# Crystals of two elements: density and volume per atom

The calculations used RPBE as implemented in VASP 6.6.1. They were carried out for 17 crystals of two elements. The table gives the resulting density and volume per atom. The column of mean atomic mass was not calculated. It is derived from each formula.

```
crystal              density (g/cm³)  volume per atom (Å³)  mean atomic mass (u)
Au2Pb (cubic Laves)            14.46                 23.01                   200
TaN (P6/mmm)                   13.62                 11.88                    97
AuW (zinc blende)              12.59                 25.11                   190
TlBi2 (P6/mmm)                 10.17                 33.86                   207
PtS (P4_2/mmc)                  9.70                 19.44                   114
GaSb (I-4m2)                    6.39                 24.88                    96
BaO (rock salt)                 5.56                 22.90                    77
ZnO (wurtzite)                  5.26                 12.84                    41
InP (zinc blende)               4.45                 27.21                    73
GaF (CsCl type)                 4.36                 16.89                    44
SnTe (zinc blende)              4.18                 48.97                   123
TiO2 (Pbcn)                     4.11                 10.76                    27
AlN (zinc blende)               3.14                 10.83                    20
MgO2 (Pa-3)                     3.10                 10.07                    19
MgB2 (cubic Laves)              2.77                  9.16                    15
CaB4 (I4/mmm)                   2.42                 11.43                    17
NaH (rock salt)                 1.33                 14.95                    12
```

Where the density is higher, the mean atomic mass is mostly higher too. BaO does not fit this pattern when set beside SnTe. Its density is higher, 5.56 g/cm³ against 4.18 g/cm³. Its mean atomic mass is lower, 77 u against 123 u. SnTe is less dense than BaO, although its atoms are heavier. The reason is the space per atom. Each atom of SnTe occupies 48.97 Å³. In BaO the value is 22.90 Å³. SnTe and TiO2 are close in density, with 4.18 g/cm³ and 4.11 g/cm³. They are far apart in mean atomic mass, with 123 u and 27 u. The highest density in the table belongs to Au2Pb, with 14.46 g/cm³. The lowest belongs to NaH, with 1.33 g/cm³.